Point defects in crystals that contain nickel: outward shift of the neighbours and maximum shift of a host atom

Listed below are 9 point defects in crystals that contain nickel together with their outward shift of the neighbours and maximum shift of a host atom, as obtained from calculations with PET-MAD-S 1.6 in UPET.

```
crystal     crystal structure                                                                   defect  mean outward shift of neighbours (Å)  max. shift of a host atom (Å)
Ni3PdSi4               P2_1/m                               Ni vacancy (site 1 of 3), cell of 31 atoms                                −0.047                          0.271
NiS                  P4_2/mmc                                       Ni-on-S antisite, cell of 32 atoms                                 0.078                          0.080
LuNi2B2C               I4/mmm                                              C vacancy, cell of 29 atoms                                 0.040                          0.076
YNbNi2Sn2                 R3m                                             Nb vacancy, cell of 23 atoms                                −0.399                          1.716
Al3NiPt                    Cm  Pt vacancy, −0.5% biaxial strain in the (11-20) plane, cell of 29 atoms                                −0.043                          0.141
Co3NiSi8                 Cmmm                     Si vacancy (next to 2 Co and 2 Ni), cell of 23 atoms                                 0.025                          0.036
NiPd2PtSi4                 Pm               Pd vacancy (next to 2 Pd, 2 Pt and 6 Si), cell of 31 atoms                                −0.076                          0.271
NiAs2                    Pa-3                                             Ni vacancy, cell of 23 atoms                                 0.028                          0.060
Co2NiSi6               I4/mmm                                             Ni vacancy, cell of 35 atoms                                −0.076                          0.081
```

The crystals the Nb vacancy in YNbNi2Sn2 and the Si vacancy in Co3NiSi8 mark the two ends of the range in maximum shift of a host atom, with 1.716 Å and 0.036 Å, respectively. The data suggest an inverse link between maximum shift of a host atom and outward shift of the neighbours, in the sense that a smaller outward shift of the neighbours is mostly found together with a larger maximum shift of a host atom. A counterexample is provided by the Ni-on-S antisite in NiS and the Si vacancy in Co3NiSi8. The former has the larger maximum shift of a host atom, 0.080 Å as opposed to 0.036 Å, but the larger outward shift of the neighbours, 0.078 Å as opposed to 0.025 Å.